Minimum optical phonon frequency and mean nearest-neighbour distance across crystals that contain oxygen

Below are 9 crystals that contain oxygen. For each one, the table shows the minimum optical phonon frequency and mean nearest-neighbour distance that come out of our PET-MAD-S 1.6 calculations in UPET.

```
crystal	structure	min. optical phonon at Γ (cm⁻¹)	mean nearest-neighbour distance (Å)
BaTiO3	R3m	171.6	2.050
ZnGeO3	R-3	133.1	1.895
MoTeO6	Cmcm	-218.1	1.888
BiSbO4	Cmcm	-135.0	2.023
WSO6	P42_12	-581.6	1.694
CrMoO6	Cmmm	-595.7	1.819
Ca3PbO	Pm-3m	108.0	2.622
InPb2SbO6	P4/mmm	-122.6	2.152
Cd3HgO4	Pm-3m	80.0	2.371
```

If we scan the minimum optical phonon frequency column, BaTiO3 comes out on top and CrMoO6 ends up at the bottom. Mean nearest-neighbour distance and minimum optical phonon frequency tend to move together here: a larger mean nearest-neighbour distance usually comes with a higher minimum optical phonon frequency. Compare InPb2SbO6 with ZnGeO3. With 2.152 Å against 1.895 Å, InPb2SbO6 has the larger mean nearest-neighbour distance, yet its minimum optical phonon frequency of -122.6 cm⁻¹ comes out lower than the 133.1 cm⁻¹ we find for ZnGeO3. Check the signs in the phonon table. A negative entry means the frequency is imaginary, and with an imaginary frequency the structure cannot stay stable in this form.